This table covers 14 crystals that contain carbon. Their formation energy, mean nearest-neighbour distance and density were calculated with r2SCAN using VASP. The column of mean atomic masses is taken from the formulas and not from the calculations.

| crystal | mean atomic mass (u) | formation energy (eV/atom) | mean nearest-neighbour distance (Å) | density (g/cm³) |
|---|---|---|---|---|
| HfTa6C7 (Immm) | 96 | −0.800 | 2.24 | 14.15 |
| ZrTa5CN5 (P3m1) | 90 | −1.222 | 2.20 | 13.63 |
| Ta3NbC2 (C2/m) | 110 | −0.699 | 2.19 | 13.13 |
| Nb5MoC3N3 (P3m1) | 53 | −0.814 | 2.19 | 8.17 |
| Nb8C5 (R-3m) | 62 | −0.645 | 2.19 | 7.69 |
| GeSnPbC (R3m) | 103 | 0.763 | 2.36 | 7.50 |
| LaNi2B2C (I4/mmm) | 48 | −0.504 | 1.90 | 6.90 |
| Zr4TiC2N3 (I4/mmm) | 48 | −1.612 | 2.23 | 6.61 |
| Si2Ge5C5 (Pm) | 40 | 0.461 | 1.89 | 5.03 |
| GeSiC2 (Pmm2) | 31 | 0.699 | 1.78 | 4.45 |
| Si5Ge2SnC4 (Cm) | 38 | 0.341 | 2.02 | 4.36 |
| Ti5SiC6 (P31m) | 28 | −0.580 | 2.00 | 4.01 |
| Si7GeC8 (P3m1) | 23 | −0.268 | 1.89 | 3.60 |
| K2MgC2O6 (R-3m) | 20 | −2.093 | 1.63 | 2.81 |

- The density ranges from 2.81 g/cm³ for K2MgC2O6 to 14.15 g/cm³ for HfTa6C7.
- A higher density goes, on the whole, with a higher mean atomic mass.
- HfTa6C7 runs against this tendency: its density of 14.15 g/cm³ is higher than that of Ta3NbC2 (13.13 g/cm³), yet its mean atomic mass, 96 u, is lower than the 110 u of Ta3NbC2.
- The lower density of Ta3NbC2 compared with HfTa6C7, despite its heavier atoms, comes from the volume per atom, which is 13.9 Å³ for Ta3NbC2 and 11.3 Å³ for HfTa6C7. Since density is the mean atomic mass divided by this volume, the volume difference decides the result.
- Also at odds with the tendency is ZrTa5CN5 relative to GeSnPbC. Its density (13.63 g/cm³) is higher than that of GeSnPbC (7.50 g/cm³), and still its mean atomic mass (90 u) is lower than the value for GeSnPbC (103 u).
- Volumes per atom of 22.7 Å³ for GeSnPbC and 10.9 Å³ for ZrTa5CN5 explain the order. The atoms of GeSnPbC are heavier, yet they take up more room by a greater factor, so GeSnPbC is the less dense crystal.